Calculated values of maximum atomic spin moments are tabulated for 14 crystals of three elements. The method is r2SCAN and the program VASP. Structural relaxation had been carried out beforehand with PBEsol. Unlike the other columns, the mean atomic mass comes directly from the formula.

```
crystal          structure  mean atomic mass (u)  max. spin moment of an atom (μB)
CeAgSb2             P4/nmm                 122.9                              0.78
MnCr2S4               C2/m                  41.0                              4.12
Gd2SeO2             I4/mmm                  85.1                              6.75
Co2NiCu               P2/m                  60.0                              1.91
FeRhSi               P-62m                  62.3                              2.90
LaMn2Ni3            P6/mmm                  70.8                              3.52
LaCrO3    cubic perovskite                  47.8                              2.71
Fe3NiN               Pm-3m                  48.0                              2.67
CaCo2P2             I4/mmm                  44.0                              0.68
InNi9Sn2             P-6m2                  73.4                              0.82
FeCo2Ni3              P4mm                  58.3                              2.83
VNiAs2              Pmn2_1                  64.9                              1.17
TiMnGa2               Cmmm                  60.6                              3.20
CuCrO2                C2/m                  36.9                              2.81
```

No consistent trend connects the maximum atomic spin moment with the mean atomic mass in the table. Splitting the table, the 3 crystals that contain oxygen average 4.09 μB in maximum atomic spin moment, while the others average 2.24 μB.